The table below lists 7 crystals that contain gallium with their density and mean nearest-neighbour distance. All values were calculated with PET-MAD-S 1.6+D3(BJ) in UPET 0.3.1.

| crystal | structure | density (g/cm³) | mean nearest-neighbour distance (Å) |
|---|---|---|---|
| Ga3InP4 | P3m1 | 4.37 | 2.372 |
| ZrGaP2F | P-6m2 | 4.26 | 2.264 |
| Ga3In2As5 | R3m | 5.47 | 2.477 |
| AlGaCl6 | C2 | 2.86 | 2.331 |
| GaInSe2 | P3m1 | 5.31 | 2.557 |
| GaInSe2 | Cm | 5.28 | 2.518 |
| Al3Ga2InAs6 | Pm | 4.64 | 2.455 |

The highest density in the table belongs to Ga3In2As5 (5.47 g/cm³). The lowest density belongs to AlGaCl6 (2.86 g/cm³). Crystals with a larger mean nearest-neighbour distance tend to have a higher density as well, though not in every case. Compare AlGaCl6 with ZrGaP2F: AlGaCl6 has a larger mean nearest-neighbour distance (2.331 Å versus 2.264 Å), and still its density of 2.86 g/cm³ is lower than the 4.26 g/cm³ of ZrGaP2F.